Computed longitudinal speed of sound, Poisson's ratio and elastic constant C44 for crystals that contain gallium

The 10 crystals that contain gallium in the table were treated with PBEsol in VASP, and their longitudinal speed of sound, Poisson's ratio and elastic constant C44 are given as calculated.

```
crystal            longitudinal speed of sound (km/s)  Poisson's ratio  C44 (GPa)
LiGaS2 (P-3m1)                                   5.33             0.27         20
GaIn5SbAs5 (P3m1)                                3.98             0.29         21
AlGaIn2Sb4 (R3m)                                 3.84             0.28         21
GaInAg2S4 (I-42m)                                4.36             0.37         26
Ga2In3As2P3 (R3m)                                4.75             0.28         30
Ga3In2As4P (R3m)                                 4.61             0.27         31
Ga3SbAsP (P3m1)                                  4.74             0.26         35
NbGaC2 (P6_3mc)                                  6.37             0.34         36
GaBiSO6 (P312)                                   6.26             0.31         77
GaInN2 (P-4m2)                                   6.23             0.30        105
```

Ordered by longitudinal speed of sound, the crystals fall roughly into the same order of elastic constant C44. The trend does not hold for LiGaS2 relative to GaInAg2S4. The longitudinal speed of sound is higher for LiGaS2 (5.33 km/s) than for GaInAg2S4 (4.36 km/s), while the elastic constant C44 is lower for LiGaS2 (20 GPa) than for GaInAg2S4 (26 GPa).